# Calculated volume per atom and band gap for crystals that contain oxygen

The volume per atom and band gap given below for 9 crystals that contain oxygen come from calculations with PBE in CP2K 2026.2.

```
crystal                    volume per atom (Å³)  band gap (eV)
Ba2NbSnO6 (P4/mmm)                       15.289            0.0
TaBiO4 (I4_1/a)                          13.934            3.4
Sr2TaGaO6 (I4/m)                         12.662            4.2
KPd2O3 (R-3m)                            17.453            0.2
ZrHfNbGeO8 (P222)                        10.866            0.0
SrHfO3 (P4/mbm)                          13.901            3.7
Cs2AuPtO6 (Fm-3m)                        15.753            0.0
NaMoO2 (R-3m)                            10.545            0.0
CaMoO3 (cubic perovskite)                12.468            0.0
```

The largest volume per atom in the table belongs to KPd2O3, at 17.453 Å³, while NaMoO2 has the smallest, at 10.545 Å³. Within this table, the volume per atom and the band gap show no clear relation to each other. Sr2TaGaO6 and CaMoO3 differ little in volume per atom, at 12.662 Å³ and 12.468 Å³, but clearly in band gap, at 4.2 eV and 0.0 eV.